# Computed maximum zone-centre phonon frequency without LO shift, volume per atom and lattice parameter c of crystals of the WC type

We calculated the maximum zone-centre phonon frequency without LO shift, volume per atom and lattice parameter c of 8 crystals of the WC type with MEAM, using LAMMPS, and the results are collected in the table. Unlike the other columns, the mean atomic mass needs no calculation beyond the chemical formula.

| crystal | max. phonon at Γ, no LO shift (cm⁻¹) | volume per atom (Å³) | c (Å) | mean atomic mass (u) |
|---|---|---|---|---|
| LiMg | 228.66 | 21.009 | 4.80 | 16 |
| TiAl | 434.44 | 16.766 | 4.56 | 37 |
| PtMo | 352.17 | 15.055 | 4.46 | 146 |
| FePd | 176.49 | 13.653 | 4.43 | 81 |
| CoPt | 213.10 | 13.632 | 4.38 | 127 |
| NiPd | 230.36 | 13.212 | 4.32 | 83 |
| CoCu | 229.97 | 11.612 | 4.24 | 61 |
| FeCo | 309.79 | 11.436 | 4.15 | 57 |

The maximum zone-centre phonon frequency without LO shift spans from 176.49 cm⁻¹ for FePd up to 434.44 cm⁻¹ for TiAl. We see no systematic link between the mean atomic mass and the maximum zone-centre phonon frequency without LO shift among these crystals.